Effective electron mass, mean nearest-neighbour distance and minimum direct gap of crystals that contain indium, calculated values

For 6 crystals that contain indium, the effective electron mass, mean nearest-neighbour distance and minimum direct gap listed here were obtained from calculations with PBE+D3(BJ)-ATM, carried out in the unnamed code.

```
crystal,structure,electron mass (mₑ),mean nearest-neighbour distance (Å),minimum direct gap (eV)
AlGaIn2S6,P-6m2,0.09,2.44,0.38
In2SeS,P-3m1,0.10,2.60,0.55
ScInN2,P4/mmm,0.11,2.28,0.87
Sc3InN4,P-6m2,0.26,2.14,1.31
Al2GaInN4,P-6m2,0.17,2.00,1.70
AlGaIn2O6,P-6m2,0.23,1.97,2.07
```

As a rule, the mean nearest-neighbour distance and the minimum direct gap move in opposite directions in this table, although individual crystals may depart from this. Compare In2SeS and AlGaIn2S6: the mean nearest-neighbour distance is larger for In2SeS (2.60 Å against 2.44 Å), whereas the minimum direct gap of In2SeS is larger (0.55 eV against 0.38 eV). This does not follow the tendency. The mean nearest-neighbour distance ranges from 1.97 Å for AlGaIn2O6 to 2.60 Å for In2SeS.